### Results for the effective hole mass and effective electron mass of crystals that contain lithium

For 13 crystals that contain lithium, the effective hole mass and effective electron mass were computed at the LAK level with VASP 6.6.1. The values are given in the table. The calculations were carried out on structures relaxed with PBEsol.

```
crystal,structure,hole mass (mₑ),electron mass (mₑ)
LiAgSe3C,Cc,0.9,1.821
Li4Sc2BiSbS8,P-1,0.5,0.920
LiSe2C,P2_1/c,0.9,0.748
Li3SbSe3,R-3,1.0,0.669
LiHf2BiO6,R3,2.4,0.612
Li8SeO3,Pm-3m,1.0,0.608
BaLi4Se2I2,P4/mmm,0.9,0.554
SrLi4Se2I2,P4/mmm,0.8,0.552
Li2O,antifluorite,1.4,0.521
Li3ICl2,I4/mmm,0.7,0.501
LiBiO3,R3c,2.0,0.483
LiLu4AlS8,F-43m,0.7,0.436
Li2Se,antifluorite,0.7,0.379
```

The extremes of the effective hole mass were 2.4 mₑ for LiHf2BiO6 and 0.5 mₑ for Li4Sc2BiSbS8. The effective hole mass and the effective electron mass did not follow each other in any evident way. Averaged over the 4 crystals that contain oxygen, the effective hole mass was 1.7 mₑ. The remaining crystals averaged 0.8 mₑ.